# Table of mean nearest-neighbour distance and density for crystals of four elements

The mean nearest-neighbour distance and density of 14 crystals of four elements are given below. These values come from calculations with PBEsol in VASP.

```
crystal       structure  mean nearest-neighbour distance (Å)  density (g/cm³)
Li4Ag2BiSb       P4/nmm                                 2.86             6.72
Ge3SnTe2Se2         R3m                                 2.80             6.19
Al4Ga5InSb10         Pm                                 2.66             5.05
Sr4InAuN2          Amm2                                 2.63             5.94
AlGa2InAs4         P3m1                                 2.48             5.00
BaSrZrO4           Cmcm                                 2.20             5.66
Zr2W3MoN6            Cm                                 2.17            11.95
Hf3Nb2SiN6        P-3m1                                 2.14            10.95
TiRuPb2O6        P4/mmm                                 2.11             9.09
ZrTiCd2O6        P4/mmm                                 2.10             6.06
ZnIn2SnO4         P-3m1                                 2.07             6.23
CaMnCdO4           I4mm                                 1.97             5.71
CsRe2BiO8         P-3m1                                 1.94             5.35
Zn4SiGe3N8           P1                                 1.87             5.82
```

Of all the crystals, Zr2W3MoN6 has the highest density, with 11.95 g/cm³. At the other end stands AlGa2InAs4, with 5.00 g/cm³. Plotting the mean nearest-neighbour distance against the density would give a scattered picture. In this table the two show no clear connection. Two crystals can match in the density and still differ in the mean nearest-neighbour distance. For Ge3SnTe2Se2 and ZnIn2SnO4 the densities are 6.19 g/cm³ and 6.23 g/cm³. The mean nearest-neighbour distances are 2.80 Å and 2.07 Å. Of the crystals in the table, 4 contain nitrogen. Their average density is 8.66 g/cm³. For the remaining crystals the average is 6.11 g/cm³.